On the density of states near the Fermi level and formation energy of crystals that contain cobalt

The following table gives the calculated density of states near the Fermi level and formation energy of 8 crystals that contain cobalt. The calculations were carried out with PBEsol in VASP.

| crystal | DOS within 0.2 eV of the Fermi level (states/eV per atom) | formation energy (eV/atom) |
|---|---|---|
| FeCo2Ni2 (C2/m) | 1.051 | 0.01 |
| MnFeCoNi (Pmm2) | 1.216 | 0.00 |
| Co2Ni3Cu2 (Cm) | 1.118 | 0.05 |
| CdCoO3 (cubic perovskite) | 0.764 | -0.76 |
| Al5CoCu3 (P2/m) | 0.446 | 0.04 |
| CoNiRu2 (P3m1) | 1.205 | 0.12 |
| CrCoCu (Imm2) | 0.965 | 0.17 |
| CoW7 (Im-3m) | 0.706 | 0.12 |

Of all entries, the formation energy of CrCoCu is the highest, with 0.17 eV/atom. The formation energy of CdCoO3 is the lowest, with -0.76 eV/atom. Within this set of crystals, the formation energy shows no evident dependence on the density of states near the Fermi level.